## Crystals of space group C2 that contain oxygen and their volume per atom and band gap

Below are 13 crystals of space group C2 that contain oxygen. For each, the volume per atom and band gap are given. The values come from PBEsol calculations in the unnamed code.

| crystal | volume per atom (Å³) | band gap (eV) |
|---|---|---|
| HfSiO4 | 20.0 | 4.6 |
| Li4HfCO6 | 10.7 | 4.3 |
| LaYNb2O8 | 12.8 | 3.6 |
| Ge3CO8 | 12.3 | 3.4 |
| TiC3O8 | 8.8 | 2.6 |
| Y2ScCuAg2O6 | 14.9 | 2.3 |
| CsCuH2O2 | 17.8 | 2.3 |
| KCuH2O2 | 13.9 | 2.3 |
| RbCuH2O2 | 15.7 | 2.3 |
| NaCuH2O2 | 10.9 | 1.9 |
| CaMn2Si4O12 | 11.2 | 0.4 |
| Nb6Si2CO3 | 12.7 | 0.0 |
| LiVP3HO10 | 14.7 | 0.0 |

In this table the volume per atom and the band gap show no clear relation. One element moves down its group in the series NaCuH2O2 10.9 Å³, KCuH2O2 13.9 Å³, RbCuH2O2 15.7 Å³, CsCuH2O2 17.8 Å³. The volume per atom increases at every step. Of the crystals listed, 4 contain carbon. Mean volume per atom: 11.1 Å³. Mean for the remainder: 14.7 Å³. Same volume per atom, nearly: 12.8 Å³ for LaYNb2O8, 12.7 Å³ for Nb6Si2CO3. The band gap, however, is 3.6 eV and 0.0 eV. Expect the PBEsol band gaps to be smaller than measured values.